The following table gives the mean nearest-neighbour distance, surface energy and minimum direct gap of 18 films that contain oxygen, as calculated in the unnamed code with r2SCAN.

```
crystal        crystal structure    film  mean nearest-neighbour distance (Å)  surface energy (J/m²)  minimum direct gap (eV)
ScTaO4(010)                 P2/c  17.0 Å                                 1.94                   1.05                     4.58
ZnGeO3(001)                 Pnma   5.0 Å                                 1.85                   1.27                     2.26
Si2N2O(110)               Cmc2_1   9.4 Å                                 1.65                   2.03                     4.44
LaTaO4(010)                 P2/c  11.3 Å                                 1.98                   0.70                     4.47
ZrGeO4(010)                 Cmmm  16.9 Å                                 1.93                   1.29                     1.58
BaO2(001)                 I4/mmm  13.7 Å                                 1.88                   0.34                     2.78
LiNbO3(001)                 C2/c  19.6 Å                                 1.90                   2.31                     3.20
WPbO4(001)                I4_1/a  14.9 Å                                 1.91                   0.36                     3.68
HfO2(101)               P4_2/nmc   5.8 Å                                 2.08                   1.28                     5.05
BaO(001)               rock salt  11.0 Å                                 2.58                   0.38                     2.62
LuTaO4(010)                   Pc  10.1 Å                                 1.97                   1.05                     4.20
Zn2GaNO2(100)             Cmc2_1   9.6 Å                                 1.91                   0.95                     1.89
Cd2SiO4(010)                Pbam  14.6 Å                                 1.92                   1.48                     1.11
SiO2(110)                 C222_1   4.4 Å                                 1.62                   0.65                     6.43
Li2O(010)                   Pnma   7.7 Å                                 1.87                   0.94                     3.08
RuWO4(001)               P-42_1m   5.7 Å                                 1.83                   1.61                     0.87
LaOF(0001)                  R-3m  20.1 Å                                 2.46                   0.92                     4.50
TiO2(101)               I4_1/amd  10.5 Å                                 1.86                   0.65                     3.42
```

Knowing the minimum direct gap of a crystal in this table says little about its surface energy. Although Si2N2O(110) and LaOF(0001) share almost the same minimum direct gap (4.44 eV against 4.50 eV), the surface energy of Si2N2O(110) is 2.03 J/m² and that of LaOF(0001) is 0.92 J/m².